Lattice parameter c, elastic constant C12 and maximum zone-centre phonon frequency without LO shift across crystals of space group P3m1 that contain sulfur

Let's look at 11 crystals of space group P3m1 that contain sulfur. We use GPAW 26.7.0 with r2SCAN to calculate their lattice parameter c, elastic constant C12 and maximum zone-centre phonon frequency without LO shift, and the table sums them up. The formula alone fixes the mean atomic mass, so that column needs no calculation.

```
crystal     c (Å)  C12 (GPa)  max. phonon at Γ, no LO shift (cm⁻¹)  mean atomic mass (u)
MgHg2S3     10.11      47.62                                   347                    87
Zn2HgTe2S   10.55      35.23                                   302                   103
Hg3TeS2     10.70      39.45                                   267                   132
Hg3TeSeS    10.83      38.26                                   238                   140
Cd2HgTe2S   10.97      34.69                                   259                   119
Pb4TeSeS2   13.11      42.45                                   220                   137
Zn3HgSeS3   13.13      50.38                                   336                    71
Zn3HgSe2S2  13.17      49.30                                   335                    77
Zn2Hg2SeS3  13.50      45.58                                   328                    88
Mg3HgSe2S2  13.53      45.56                                   366                    62
Cd3HgSeS3   13.76      49.88                                   292                    89
```

The elastic constant C12 runs from 34.69 GPa for Cd2HgTe2S up to 50.38 GPa for Zn3HgSeS3. When the elastic constant C12 goes up, the mean atomic mass mostly goes down. Not every pair follows it. Cd3HgSeS3 has an elastic constant C12 of 49.88 GPa and Mg3HgSe2S2 one of 45.56 GPa, but the mean atomic mass of Cd3HgSeS3 is 89 u, which is higher than the 62 u of Mg3HgSe2S2.